# Table of density of states near the Fermi level and work function for films that contain zirconium

Listed are 9 films that contain zirconium with their density of states near the Fermi level and work function, all calculated with PBEsol as implemented in GPAW. Before these calculations, all structures had been relaxed with r2SCAN.

```json
[
  {"crystal": "Zr2TaGe2(101)", "crystal structure": "P4/mbm", "film": "9.9 Å", "DOS within 0.2 eV of the Fermi level (states/eV per atom)": 0.661, "work function (eV)": 3.8},
  {"crystal": "ZrTi2(11-20)", "crystal structure": "P-6m2", "film": "4.7 Å", "DOS within 0.2 eV of the Fermi level (states/eV per atom)": 1.539, "work function (eV)": 3.6},
  {"crystal": "Zr3Si(100)", "crystal structure": "P4_2/n", "film": "10.9 Å", "DOS within 0.2 eV of the Fermi level (states/eV per atom)": 1.141, "work function (eV)": 3.6},
  {"crystal": "Zr2S(11-20)", "crystal structure": "CdI2 type", "film": "14.1 Å", "DOS within 0.2 eV of the Fermi level (states/eV per atom)": 0.780, "work function (eV)": 3.4},
  {"crystal": "SrZrPI(11-20)", "crystal structure": "R3m", "film": "4.0 Å", "DOS within 0.2 eV of the Fermi level (states/eV per atom)": 1.132, "work function (eV)": 2.8},
  {"crystal": "ZrTi2N3(10-10)", "crystal structure": "P-3m1", "film": "8.0 Å", "DOS within 0.2 eV of the Fermi level (states/eV per atom)": 0.548, "work function (eV)": 4.0},
  {"crystal": "Zr2Ta3C5(110)", "crystal structure": "–", "film": "8 Å, Zr at the surface", "DOS within 0.2 eV of the Fermi level (states/eV per atom)": 0.257, "work function (eV)": 3.2},
  {"crystal": "Zr2TaC3(10-10)", "crystal structure": "P-3m1", "film": "5.6 Å", "DOS within 0.2 eV of the Fermi level (states/eV per atom)": 0.363, "work function (eV)": 3.6},
  {"crystal": "Zr2WSi2(100)", "crystal structure": "P4/mbm", "film": "13.3 Å", "DOS within 0.2 eV of the Fermi level (states/eV per atom)": 0.703, "work function (eV)": 4.0}
]
```

The work function and the density of states near the Fermi level show no clear relation in this table.